**Gap between filled and empty levels and defect formation energy of point defects in crystals that contain sulfur**

For 17 point defects in crystals that contain sulfur, we worked out the gap between filled and empty levels and defect formation energy. The method was PBE+D3(BJ), and the program was GPAW. The table shows the values.

| crystal | crystal structure | defect | gap between filled and empty levels (eV) | defect formation energy (eV) |
|---|---|---|---|---|
| WMoS4 | P-6m2 | Li interstitial, cell of 25 atoms | 0.0 | −0.6 |
| BiSbTe2S | R3m | Sb-on-S antisite, cell of 35 atoms | 0.0 | 1.7 |
| TiSnSeS3 | P3m1 | Sn-on-Se antisite, cell of 24 atoms | 0.0 | 1.6 |
| WMo3Se2S6 | P-6m2 | S-on-Mo antisite (site 2 of 2), cell of 36 atoms | 0.0 | 5.6 |
| HfSeS | P3m1 | S interstitial, cell of 28 atoms | 0.6 | 1.5 |
| Hf3Se2S4 | P-3m1 | H interstitial, cell of 37 atoms | 0.0 | 0.8 |
| Ga2SeS | P3m1 | Se vacancy (site 1 of 2), cell of 31 atoms | 0.4 | 2.7 |
| WMo3S8 | Pmm2 | S vacancy (site 3 of 4), cell of 23 atoms | 0.3 | 3.4 |
| Mo2SeS3 | P-3m1 | Mo interstitial, cell of 37 atoms | 0.0 | 3.1 |
| Al4Se3S | P3m1 | Al interstitial, cell of 33 atoms | 0.0 | 2.0 |
| W3MoSe7S | P3m1 | Se vacancy (site 5 of 7), cell of 35 atoms | 0.2 | 3.0 |
| WMoTeS3 | P3m1 | W-on-Mo antisite (site 2 of 2), cell of 48 atoms | 0.0 | 0.1 |
| Mo4Se3S5 | Pm | H interstitial, cell of 25 atoms | 0.0 | 1.2 |
| W2Se3S | P3m1 | Li interstitial, cell of 25 atoms | 0.0 | −0.3 |
| Al8Se7S | Cm | Li interstitial, cell of 33 atoms | 0.0 | −0.4 |
| WMoSe3S | P3m1 | Mo-on-W antisite, cell of 24 atoms | 0.7 | −0.4 |
| SnS2 | P6_3mc | S-on-Sn antisite, cell of 24 atoms | 0.9 | 1.2 |

In this table, the defect formation energy and the gap between filled and empty levels do not seem to be related.